**Mean nearest-neighbour distance, minimum optical phonon frequency and maximum zone-centre phonon frequency without LO shift of crystals of space group I4/m**

So we have 13 crystals of space group I4/m. For each, the table shows the mean nearest-neighbour distance, minimum optical phonon frequency and maximum zone-centre phonon frequency without LO shift, calculated with MACE-MPA-0. The code was MACE 0.3.16.

```
crystal    mean nearest-neighbour distance (Å)  min. optical phonon at Γ (cm⁻¹)  max. phonon at Γ, no LO shift (cm⁻¹)
ZrRuPb2O6                                 2.15                           -53.18                                   713
Ti5CN4                                    2.11                           204.11                                   611
Sr2LaNbO6                                 2.18                          -128.55                                   743
Hf5CN4                                    2.25                           110.46                                   545
Zr5CN4                                    2.29                           144.18                                   510
Sr2NbSbO6                                 2.17                          -121.31                                   690
Ca2ZnMoO6                                 2.05                          -144.30                                   786
ZrHf4N5                                   2.24                            90.78                                   486
Sr2HfPbO6                                 2.20                          -100.28                                   724
HfRuPb2O6                                 2.16                           -43.63                                   721
Hf4CrN5                                   2.20                            89.81                                   479
La2SnPbS6                                 2.63                          -129.54                                   350
Sc2ZnGeO6                                 1.93                          -318.54                                   857
```

The mean nearest-neighbour distance runs from 1.93 Å for Sc2ZnGeO6 up to 2.63 Å for La2SnPbS6. Now compare the maximum zone-centre phonon frequency without LO shift with the mean nearest-neighbour distance. A higher maximum zone-centre phonon frequency without LO shift mostly comes with a smaller mean nearest-neighbour distance.

But look at Sr2LaNbO6 and Ti5CN4. Sr2LaNbO6 has the higher maximum zone-centre phonon frequency without LO shift, 743 cm⁻¹ against 611 cm⁻¹. Yet its mean nearest-neighbour distance is larger: 2.18 Å against 2.11 Å. Here's another one. Hf5CN4 has the higher maximum zone-centre phonon frequency without LO shift, 545 cm⁻¹ against 479 cm⁻¹ for Hf4CrN5. But its mean nearest-neighbour distance is larger: 2.25 Å against 2.20 Å.

A quick word on the phonon table. We write imaginary frequencies as negative numbers. If you see one, the structure is not stable as it stands.